Computed minimum direct gap, density and volume per atom for crystals that contain sodium

The minimum direct gap, density and volume per atom shown here for 18 crystals that contain sodium come from PBE+D3(BJ) calculations run in SIESTA 5.4.2.

| crystal | structure | minimum direct gap (eV) | density (g/cm³) | volume per atom (Å³) |
|---|---|---|---|---|
| NaCl | rock salt | 5.294 | 2.2 | 21.9 |
| RbNaCl2O8 | R3m | 4.528 | 2.5 | 17.1 |
| NaPF4 | Cmcm | 3.701 | 2.4 | 15.2 |
| NaLiO | P4/nmm | 3.534 | 2.6 | 9.9 |
| Na2CO3 | P6_3/mmc | 3.377 | 2.4 | 12.2 |
| NaNO3 | R-3c | 3.099 | 2.3 | 12.5 |
| Na2Te | antifluorite | 2.284 | 3.1 | 30.9 |
| Na2CuBr3 | P-3m1 | 1.762 | 4.2 | 23.1 |
| Na2Bi2SO3 | Imm2 | 1.620 | 5.6 | 20.1 |
| NaAgGeS3 | P2_1 | 1.428 | 3.5 | 23.7 |
| NaAgO | I4/mmm | 1.400 | 4.7 | 17.2 |
| NaMgAs | P4/nmm | 1.151 | 3.0 | 22.3 |
| Na2Cd3Te4 | P-43m | 1.101 | 5.0 | 33.0 |
| Ba2NaLiP2 | P-62m | 0.782 | 3.8 | 26.4 |
| Ba2NaLiAs2 | P-62m | 0.754 | 4.5 | 28.2 |
| Ba2NaLiSb2 | P-62m | 0.736 | 4.6 | 32.7 |
| Na2Te3 | Cmce | 0.643 | 4.7 | 30.4 |
| Na6BiSb | P-6m2 | 0.171 | 3.4 | 28.8 |

The density and the minimum direct gap mostly move in opposite directions, so a higher density usually means a smaller minimum direct gap. Compare Na2Bi2SO3 with Na6BiSb. Although the density of Na2Bi2SO3 is higher (5.6 g/cm³ against 3.4 g/cm³), its minimum direct gap is larger, at 1.620 eV against 0.171 eV. At 5.6 g/cm³, the density of Na2Bi2SO3 is the highest density here. The lowest density is that of NaCl, at 2.2 g/cm³.